**Formation energy, density of states near the Fermi level, density and lattice parameter a across a set of crystals of space group Pmmm that contain sulfur**

This section looks at 12 crystals of space group Pmmm that contain sulfur. For each of them, the formation energy, density of states near the Fermi level, density and lattice parameter a were calculated with PBEsol, using VASP 6.6.1.

| crystal | formation energy (eV/atom) | DOS within 0.2 eV of the Fermi level (states/eV per atom) | density (g/cm³) | a (Å) |
|---|---|---|---|---|
| NiS3 | 0.01 | 0.488 | 4.6 | 3.399 |
| AgSbS2 | −0.04 | 0.513 | 5.1 | 3.508 |
| PtGe3S4 | −0.20 | 0.346 | 6.4 | 3.698 |
| Zn2Cd2TeS3 | −0.34 | 0.175 | 6.0 | 3.801 |
| Ge3SnS4 | −0.30 | 0.036 | 4.8 | 3.840 |
| Mg2Cd2TeS3 | −0.81 | 0.086 | 5.0 | 3.852 |
| CdHg2SnS4 | −0.29 | 0.181 | 7.6 | 3.905 |
| Cd2Ge2TeS3 | −0.28 | 0.122 | 5.8 | 3.906 |
| Cd4TeSeS2 | −0.39 | 0.168 | 6.7 | 3.959 |
| Cd2Sn2TeS3 | −0.40 | 0.170 | 6.1 | 4.017 |
| Cd2Sn2Te3S | −0.31 | 0.220 | 6.7 | 4.208 |
| Na6CS | 0.15 | 0.304 | 1.4 | 4.845 |

When the crystals are compared, those with a higher density of states near the Fermi level usually also show a higher formation energy, though there may be exceptions. An exception is Cd2Sn2TeS3: its density of states near the Fermi level is higher than that of Ge3SnS4 (0.170 states/eV per atom against 0.036 states/eV per atom), yet its formation energy is lower (−0.40 eV/atom against −0.30 eV/atom).

AgSbS2 has the highest density of states near the Fermi level in the table (0.513 states/eV per atom), while the lowest density of states near the Fermi level belongs to Ge3SnS4 (0.036 states/eV per atom). Taking only the 7 crystals that contain cadmium, the mean density of states near the Fermi level comes out as 0.160 states/eV per atom, compared with 0.337 states/eV per atom for the remaining ones.